**Crystals that contain silver, calculated density and volume per atom**

The table lists the density and volume per atom of 15 crystals that contain silver, calculated with PBEsol in VASP.

```
crystal            structure  density (g/cm³)  volume per atom (Å³)
Mg5Ag                    R32            3.107                 20.43
Al4CuAg               P4/mmm            4.459                 17.34
ScInAg2F6              Fm-3m            5.188                 15.67
CuAgP2Se2             Pmc2_1            5.274                 20.53
AlAgGe          half-Heusler            6.027                 19.05
YAg2Te2F                Cmmm            6.392                 25.06
Co2Ag2Si3Ge               Pm            7.220                 14.10
AlCd2AgO4               P2/m            7.399                 11.89
AgB                 P6_3/mmc            7.992                 12.33
KTa2AgO6              P4/mmm            8.019                 12.53
Ga2Cd4AgIr               R3m            9.502                 19.42
InCu2Ag               P4/mmm            9.674                 15.01
Ni8Cu2Ag2Sn3Sb        I4/mmm            9.934                 13.48
In3Ag5Bi4               Pmm2            9.949                 23.92
AgAu7                   Pmmm           18.219                 16.94
```

Of the crystals listed, YAg2Te2F has the largest volume per atom (25.06 Å³) and AlCd2AgO4 the smallest (11.89 Å³). The volume per atom does not vary in any consistent way with the density among these crystals. The density of a crystal equals its mean atomic mass divided by its volume per atom. With the mass in u and the volume in Å³, multiplication by 1.6605 gives the density in g/cm³. Ni8Cu2Ag2Sn3Sb and In3Ag5Bi4 have nearly the same density (9.934 g/cm³ and 9.949 g/cm³) but clearly different values of volume per atom (13.48 Å³ and 23.92 Å³).